### Calculated mean nearest-neighbour distance, energy above the bulk and electron affinity for sheets that contain selenium

The table below covers 11 sheets that contain selenium. The mean nearest-neighbour distance, energy above the bulk and electron affinity in it were calculated with PBE+D3(BJ), using Quantum ESPRESSO.

| crystal | form | mean nearest-neighbour distance (Å) | energy above the bulk (J/m²) | electron affinity (eV) |
|---|---|---|---|---|
| Ga2TeSe | 4 layers | 2.512 | 0.349 | 4.0 |
| ZnBi2Se4 | single layer | 2.773 | 0.410 | 4.7 |
| InBiSe3 | 2 layers | 2.772 | 0.385 | 5.1 |
| SnSe2 | 2 layers | 2.729 | 0.380 | 5.3 |
| GaSe | 4 layers | 2.459 | 0.317 | 4.1 |
| Bi2Se3 | single layer | 2.901 | 0.410 | 5.0 |
| Bi2TeSe2 | 2 layers | 2.943 | 0.437 | 4.8 |
| Bi2Se2S | single layer | 2.873 | 0.396 | 5.0 |
| GaInSeS | 2 layers | 2.510 | 0.322 | 4.6 |
| Bi4TeSe5 | single layer | 2.913 | 0.410 | 4.9 |
| Al2SeS | single layer | 2.385 | 0.285 | 4.0 |

Among these crystals, Bi2TeSe2 has the highest energy above the bulk, 0.437 J/m², while Al2SeS has the lowest, 0.285 J/m². There's a tendency here. Where the energy above the bulk is higher, the mean nearest-neighbour distance is usually larger as well. Against the trend, ZnBi2Se4 has a higher energy above the bulk than Bi2Se2S, 0.410 J/m² against 0.396 J/m², and a mean nearest-neighbour distance that is smaller, 2.773 Å against 2.873 Å. For the energy above the bulk, the 6 crystals that contain bismuth give a mean of 0.408 J/m², and all the others a mean of 0.331 J/m².